**Table of change in volume per atom and distance to the site's neighbours: point defects in crystals that contain tungsten**

This page collects calculated values of change in volume per atom and distance to the site's neighbours for 10 point defects in crystals that contain tungsten. All calculations were carried out in SevenNet 0.13.0 with SevenNet-0.

\begin{tabular}{lrrrr}
\hline
crystal & crystal structure & defect & change in volume (\%) & mean distance to neighbours (Å) \\
\hline
WMoO6 & P4mm & 4.17\% N & 0.654 & 1.76 \\
Lu6WO12 & R-3 & 8.33\% S & 6.875 & 2.54 \\
W5Si8Ge2 & C2/m & 20\% Ta & 1.357 & 2.68 \\
WSiGe & I4mm & Ga-doped, cell of 27 atoms & 0.063 & 2.70 \\
W2B & I4/mcm & V-doped, cell of 24 atoms & -0.901 & 2.75 \\
W & bcc & 6.25\% Mo & -0.138 & 2.76 \\
GaW3 & Pm-3n & Zn-doped, cell of 32 atoms & -0.114 & 2.79 \\
W7Mo & P-4m2 & 3.57\% Mn & -1.032 & 2.80 \\
Ta2W3Mo & Cmm2 & 8.33\% Bi & 1.653 & 2.87 \\
Ti2WMoSi4 & Pmm2 & 6.25\% Sb & 2.308 & 2.93 \\
\hline
\end{tabular}

No clear relation between the distance to the site's neighbours and the change in volume per atom is apparent in this table. The change in volume per atom is largest for Lu6WO12 with 8.33% S and smallest for W7Mo with 3.57% Mn, with values of 6.875 % and −1.032 % respectively.